Work function and mean nearest-neighbour distance of films with (10-10) faces that contain titanium

For 19 films with (10-10) faces that contain titanium, the work function and mean nearest-neighbour distance were calculated with r2SCAN in the unnamed code and collected in the table below.

| crystal | crystal structure | film | work function (eV) | mean nearest-neighbour distance (Å) |
|---|---|---|---|---|
| Ti2CN(10-10) | R-3m | 3.5 Å | 3.14 | 1.9817 |
| ZrTi2N3(10-10) | P-3m1 | 8.0 Å | 4.04 | 2.0258 |
| Ti6NO(10-10) | P-31c | 8.9 Å | 3.18 | 2.0409 |
| Ti3Mo3C2N4(10-10) | – | 7 Å, C at the surface | 4.42 | 2.0768 |
| Ti2O(10-10) | CdI2 type | 10.3 Å | 3.76 | 2.0798 |
| Ti3Mo3As2N4(10-10) | – | 7 Å, As at the surface | 4.89 | 2.1711 |
| Zr2TiN3(10-10) | – | 8 Å, Ti at the surface | 3.21 | 2.2031 |
| Ti2GaC(10-10) | P6_3/mmc | 5.3 Å | 4.43 | 2.2177 |
| Ti3S2O(10-10) | – | 8 Å, O at the surface | 2.48 | 2.2914 |
| Ti3TeS2(10-10) | – | 8 Å, Te at the surface | 4.02 | 2.4623 |
| TiPdGe(10-10) | P-62m | 13.2 Å | 4.39 | 2.5467 |
| Ti4GaTl(10-10) | – | 8 Å, Tl at the surface | 4.20 | 2.5786 |
| Ti2Ga(10-10) | – | 8 Å, Ga at the surface | 3.87 | 2.5922 |
| Zr3Ti3SiGe2(10-10) | P-62m | 6.1 Å | 3.56 | 2.6384 |
| Ti(10-10) | – | 13 Å, Ti at the surface | 3.50 | 2.6417 |
| Ti4Nb(10-10) | – | 13 Å, Nb at the surface | 3.76 | 2.6699 |
| Ti4Al(10-10) | – | 13 Å, Al at the surface | 4.73 | 2.6848 |
| Ti4Ta(10-10) | – | 13 Å, Ta at the surface | 4.02 | 2.7094 |
| Ti3Sn(10-10) | P6_3/mmc | 10.1 Å | 4.34 | 2.8422 |

The mean nearest-neighbour distance ranged from 1.9817 Å for Ti2CN(10-10) to 2.8422 Å for Ti3Sn(10-10). Across these crystals, the work function and the mean nearest-neighbour distance varied without any clear relation to each other.